Crystals of three elements: effective hole mass and mean nearest-neighbour distance

Each row is one of 9 crystals of three elements. The columns give the effective hole mass and mean nearest-neighbour distance. These are calculated values (PBE, CP2K).

```
crystal             hole mass (mₑ)  mean nearest-neighbour distance (Å)
LuTaO4 (P2/c)                  2.2                                1.970
ZrHfS4 (I4_1/a)                0.5                                2.490
TaNbO5 (Pmn2_1)                2.1                                1.876
Al5BiSb4 (R3m)                 0.1                                2.706
LiAgF2 (Pmn2_1)                2.4                                1.995
HfSnO4 (P2/c)                  2.1                                2.059
TiSi3O8 (C2/m)                 1.5                                1.799
Hf2Si3C5 (R3m)                 0.4                                1.945
CsMgCl3 (P6_3/mmc)             2.3                                2.785
```

The mean nearest-neighbour distance does not tell you much about the effective hole mass here. We see no clear trend. Compare LuTaO4 and Hf2Si3C5. The mean nearest-neighbour distance is nearly equal (1.970 Å and 1.945 Å). The effective hole mass, however, is 2.2 mₑ and 0.4 mₑ.